# Crystals of two elements and their maximum zone-centre phonon frequency without LO shift and density

Here are 11 crystals of two elements. The columns show maximum zone-centre phonon frequency without LO shift and density. These are calculated values. The method is PBEsol, and the program is the unnamed code. The mean atomic mass is not a calculated result. It follows from the formula.

```
crystal    structure  max. phonon at Γ, no LO shift (cm⁻¹)  density (g/cm³)  mean atomic mass (u)
HfAg          P4/nmm                                   166           12.625                143.18
Ag5Sn            R32                                   166           10.360                109.68
ZrOs       CsCl type                                   187           13.652                140.73
NiAs       NiAs type                                   300            8.001                 66.81
Ba2N            R-3m                                   320            4.804                 96.22
NbCu       NiAs type                                   337            8.113                 78.23
AlAs     zinc blende                                   353            3.704                 50.95
AlRu         WC type                                   393            7.749                 64.03
Al2Se3        I4_1md                                   454            3.553                 58.18
Si2Ge           P3m1                                   485            3.426                 42.93
Li2O           Pn-3m                                   740            1.401                  9.96
```

The mean atomic mass tends to go against the maximum zone-centre phonon frequency without LO shift. Crystals whose maximum zone-centre phonon frequency without LO shift is higher mostly have a mean atomic mass that is lower. Not every pair fits. ZrOs has the higher maximum zone-centre phonon frequency without LO shift, 187 cm⁻¹ compared with 166 cm⁻¹ for Ag5Sn. Its mean atomic mass, 140.73 u, is higher than the 109.68 u of Ag5Sn.